## Table of density and degree of spin polarisation near the Fermi level for crystals that contain copper

Below are 9 crystals that contain copper. For each, the density and degree of spin polarisation near the Fermi level were calculated with PBEsol, using VASP.

| crystal | density (g/cm³) | degree of spin polarisation (%) |
|---|---|---|
| MnCuCl4 (Cmmm) | 3.6 | 99.4 |
| Al2CoCu2 (R3m) | 6.4 | 36.6 |
| Nd2MgCu2 (P4/mbm) | 6.6 | 78.1 |
| FeCo2Ni4Cu (Pmm2) | 9.3 | 64.5 |
| CoCu (Cmmm) | 9.3 | 67.0 |
| NiCu (P-3m1) | 9.4 | 61.8 |
| Co2Cu3 (Immm) | 9.4 | 54.1 |
| FeCo3Cu3Mo (P-4m2) | 9.5 | 32.6 |
| MnCuPd2 (Heusler) | 10.1 | 8.6 |

The degree of spin polarisation near the Fermi level reaches its maximum for MnCuCl4 and its minimum for MnCuPd2. The two values are 99.4 % and 8.6 %. The degree of spin polarisation near the Fermi level and the density tend to move in opposite directions. Where the degree of spin polarisation near the Fermi level is higher, the density is mostly lower. Not every pair follows this. FeCo2Ni4Cu has a degree of spin polarisation near the Fermi level of 64.5 %, and Al2CoCu2 one of 36.6 %. The density of FeCo2Ni4Cu is higher, however, at 9.3 g/cm³ compared with 6.4 g/cm³.